Calculated band gap and maximum zone-centre phonon frequency without LO shift of crystals that contain oxygen

For 8 crystals that contain oxygen, the table gives band gap and maximum zone-centre phonon frequency without LO shift. The values come from RPBE calculations run in SIESTA.

| crystal | structure | band gap (eV) | max. phonon at Γ, no LO shift (cm⁻¹) |
|---|---|---|---|
| SiO2 | P6_3/mmc | 5.893 | 1199 |
| SiO2 | I4_1/amd | 5.444 | 897 |
| ScAlO3 | R3c | 4.638 | 673 |
| RuO2 | rutile | 0.000 | 667 |
| LaSc3O6 | R3 | 4.191 | 624 |
| ZnO | P4_2/mnm | 1.084 | 554 |
| NaLuO2 | I4_1/amd | 3.778 | 415 |
| Hg2O | Pn-3m | 0.000 | 356 |

As a rule, the entries with a larger band gap are also those with a higher maximum zone-centre phonon frequency without LO shift. NaLuO2 and RuO2 go against this: NaLuO2 has the larger band gap of the two (3.778 eV against 0.000 eV), yet its maximum zone-centre phonon frequency without LO shift is lower, 415 cm⁻¹ against 667 cm⁻¹.